In this table you will find 10 crystals that contain barium. I computed their density of states near the Fermi level and density with PBE, running SIESTA.

| crystal | structure | DOS within 0.2 eV of the Fermi level (states/eV per atom) | density (g/cm³) |
|---|---|---|---|
| BaCaIN | Pmm2 | 0.1 | 3.93 |
| Ba2N | R-3m | 0.6 | 4.72 |
| Ba2Sb | I4/mmm | 0.5 | 5.06 |
| BaSrCuO3 | Imm2 | 0.1 | 5.70 |
| BaCaCd2O4 | P4/mmm | 0.1 | 5.82 |
| BaGaCu2 | R-3m | 0.5 | 5.96 |
| BaCaBi2Sb2 | Cm | 0.5 | 6.48 |
| BaNiCuAs2 | I-4m2 | 0.6 | 6.55 |
| BaInAg2 | R-3m | 0.7 | 6.59 |
| BaNi2SbAs | I4mm | 0.8 | 6.93 |

I find the highest density for BaNi2SbAs, at 6.93 g/cm³, and the lowest for BaCaIN, at 3.93 g/cm³. As a rough rule, the higher the density, the higher the density of states near the Fermi level, with some exceptions. I would point to BaCaCd2O4 and Ba2N as a case that goes against this. Although BaCaCd2O4 has the higher density (5.82 g/cm³, compared with 4.72 g/cm³), its density of states near the Fermi level (0.1 states/eV per atom) is lower than that of Ba2N (0.6 states/eV per atom).